Crystals that contain hydrogen with their calculated density, volume per atom and density of states near the Fermi level

For each of 14 crystals that contain hydrogen, the table shows the density, volume per atom and density of states near the Fermi level. These figures were computed with LDA, using SIESTA 5.4.2.

| crystal | structure | density (g/cm³) | volume per atom (Å³) | DOS within 0.2 eV of the Fermi level (states/eV per atom) |
|---|---|---|---|---|
| CuBiH4 | Cmmm | 7.20 | 10.63 | 0.230 |
| LiAg2H6 | P321 | 4.94 | 8.54 | 0.110 |
| InH2F | P4/mmm | 3.77 | 14.95 | 0.070 |
| HfH2 | I4/mmm | 12.06 | 8.29 | 0.163 |
| AlCuH4 | Cmmm | 3.37 | 7.76 | 0.021 |
| Li4RhH4 | I4/m | 2.96 | 8.40 | 0.137 |
| CoSnH3 | Cmcm | 6.36 | 9.44 | 0.332 |
| TaVH2S6 | R3 | 4.85 | 14.60 | 0.310 |
| ZrH2 | I4/mmm | 5.87 | 8.79 | 0.188 |
| TiSnH6 | Fm-3m | 2.74 | 13.09 | 0.900 |
| Ti4H5 | P-42m | 4.21 | 8.60 | 0.550 |
| Zr4H5 | P-42m | 6.03 | 11.31 | 0.462 |
| BaAlCuH6 | F-43m | 3.86 | 11.18 | 0.078 |
| TiH2 | fluorite | 4.04 | 6.83 | 0.552 |

No clear trend links the densities to the densities of states near the Fermi level in these data. Crystals that contain titanium, 3 in all, average 0.667 states/eV per atom in density of states near the Fermi level, against 0.191 states/eV per atom for the rest. TiSnH6 has the highest density of states near the Fermi level in the table, 0.900 states/eV per atom. The lowest density of states near the Fermi level belongs to AlCuH4, at 0.021 states/eV per atom.